## Work function, surface energy and density of states near the Fermi level for films that contain carbon

For 11 films that contain carbon we ran r2SCAN calculations in the unnamed plane-wave code. The table shows the resulting work function, surface energy and density of states near the Fermi level.

```
crystal         crystal structure   film  work function (eV)  surface energy (J/m²)  DOS within 0.2 eV of the Fermi level (states/eV per atom)
TiWPC(11-20)                  R3m  7.8 Å                 4.3                   2.13                                                       0.49
Zr2AlC(10-10)            P6_3/mmc  5.7 Å                 4.1                   2.17                                                       0.86
TiMoC2(11-20)               P-6m2  3.6 Å                 4.0                   2.20                                                       0.62
Ti2SiC(010)                Pmc2_1  4.7 Å                 4.4                   2.25                                                       0.84
W2SiC(11-20)                P-6m2  7.4 Å                 4.5                   2.72                                                       0.44
Nb4C3(11-20)                 R-3m  6.2 Å                 3.6                   3.26                                                       0.56
Re2C(10-10)              P6_3/mmc  5.0 Å                 4.7                   3.29                                                       0.63
ZrWC2(11-20)                P-6m2  6.2 Å                 3.7                   3.29                                                       0.50
WMoC(001)                P2_12_12  6.0 Å                 4.4                   3.37                                                       0.64
YTaC2(10-10)                 R-3m  4.7 Å                 4.0                   3.45                                                       0.81
TiW2CN2(11-20)              P-6m2  4.3 Å                 4.2                   3.52                                                       0.68
```

In this table there is no clear relation between density of states near the Fermi level and surface energy. The density of states near the Fermi level ranges from 0.44 states/eV per atom for W2SiC(11-20) up to 0.86 states/eV per atom for Zr2AlC(10-10).